## Mean nearest-neighbour distance and maximum zone-centre phonon frequency without LO shift of crystals that contain silicon

This table gives 9 crystals that contain silicon and their mean nearest-neighbour distance and maximum zone-centre phonon frequency without LO shift. All values come from PBEsol calculations run in VASP.

<table>
<tr><th>crystal</th><th>mean nearest-neighbour distance (Å)</th><th>max. phonon at Γ, no LO shift (cm⁻¹)</th></tr>
<tr><td>LaZnSi (P6_3/mmc)</td><td>2.6861</td><td>332.03</td></tr>
<tr><td>Pd2Si (P-62m)</td><td>2.4599</td><td>370.29</td></tr>
<tr><td>Si3As4 (P31c)</td><td>2.3762</td><td>419.98</td></tr>
<tr><td>MgSiP2 (Pna2_1)</td><td>2.3108</td><td>492.72</td></tr>
<tr><td>NiSi3P4 (I-42m)</td><td>2.1908</td><td>499.70</td></tr>
<tr><td>ZrSiC2 (P-4m2)</td><td>1.9947</td><td>722.45</td></tr>
<tr><td>TiSi2SnO8 (Pmmm)</td><td>1.8482</td><td>895.38</td></tr>
<tr><td>CaSiN2 (I-42d)</td><td>1.9210</td><td>897.59</td></tr>
<tr><td>Si7PbC8 (P3m1)</td><td>1.8993</td><td>930.86</td></tr>
</table>

Crystals with a larger mean nearest-neighbour distance mostly have a lower maximum zone-centre phonon frequency without LO shift. CaSiN2 and TiSi2SnO8 are an exception. CaSiN2 has the larger mean nearest-neighbour distance (1.9210 Å against 1.8482 Å). Yet its maximum zone-centre phonon frequency without LO shift is higher, at 897.59 cm⁻¹ against 895.38 cm⁻¹. Si7PbC8 has the highest maximum zone-centre phonon frequency without LO shift in the table (930.86 cm⁻¹). The lowest belongs to LaZnSi (332.03 cm⁻¹).